For 11 crystals of space group R3 that contain oxygen, we calculated the minimum direct gaps with PW91, using SIESTA. The results are collected in the following table. The structures used here come from an earlier relaxation with PBE. The mean atomic mass is taken from the formula of each crystal rather than from the calculations.

```
crystal,minimum direct gap (eV),mean atomic mass (u)
In3BiO6,2.29,64.94
ZrFe2PbO6,1.05,50.61
Sc2AlBiO6,2.63,42.19
Li2NbBiO6,1.51,41.18
LuSc2AlO6,4.45,38.79
Li2TaNbO6,4.06,38.37
LaSc2AlO6,4.30,35.18
Sc2AlInO6,3.64,32.77
Li2NbSbO6,2.89,32.45
NaLiNb2O6,3.16,31.17
Sc2AlGaO6,4.50,28.26
```

Crystals with a higher mean atomic mass mostly have a smaller minimum direct gap. LuSc2AlO6 and Li2NbSbO6 go against this tendency. With a mean atomic mass of 38.79 u, LuSc2AlO6 is above Li2NbSbO6 (32.45 u), while the minimum direct gap of LuSc2AlO6, 4.45 eV, is larger than that of Li2NbSbO6, 2.89 eV. If you take only the 5 crystals that contain scandium, the mean minimum direct gap is 3.90 eV, compared with 2.49 eV for the rest. Looking at the minimum direct gap column, the values range from 1.05 eV for ZrFe2PbO6 up to 4.50 eV for Sc2AlGaO6.